This table holds calculated density and volume per atom for 14 crystals of space group P3m1. The method was r2SCAN, run in VASP.

<table>
<tr><th>crystal</th><th>density (g/cm³)</th><th>volume per atom (Å³)</th></tr>
<tr><td>Y3GaN4</td><td>5.0</td><td>16.412</td></tr>
<tr><td>In8P3N5</td><td>5.9</td><td>18.988</td></tr>
<tr><td>VBC2</td><td>3.9</td><td>9.058</td></tr>
<tr><td>Si7Ge</td><td>2.7</td><td>20.388</td></tr>
<tr><td>Si2Sn3Pb3</td><td>6.4</td><td>33.655</td></tr>
<tr><td>HfTi2W3N6</td><td>12.3</td><td>10.224</td></tr>
<tr><td>CoNi2Pd3Si3</td><td>7.6</td><td>14.043</td></tr>
<tr><td>CdHg2Te2Se</td><td>7.0</td><td>33.488</td></tr>
<tr><td>Si3Ge4Sn8Pb</td><td>5.4</td><td>29.253</td></tr>
<tr><td>InNiCu</td><td>9.3</td><td>14.180</td></tr>
<tr><td>Zn2CdSe3</td><td>5.4</td><td>24.703</td></tr>
<tr><td>Zn3SiSe</td><td>4.9</td><td>20.383</td></tr>
<tr><td>Zn2HgO3</td><td>7.8</td><td>13.487</td></tr>
<tr><td>Cd3HgTeSe3</td><td>6.1</td><td>30.570</td></tr>
</table>

The highest density belongs to HfTi2W3N6, with 12.3 g/cm³. The lowest density belongs to Si7Ge, with 2.7 g/cm³. Sorting by volume per atom does not sort by density. In this set they seem unrelated. The density follows from two numbers: mean atomic mass and volume per atom. Mass in u over volume in Å³, times 1.6605, gives g/cm³.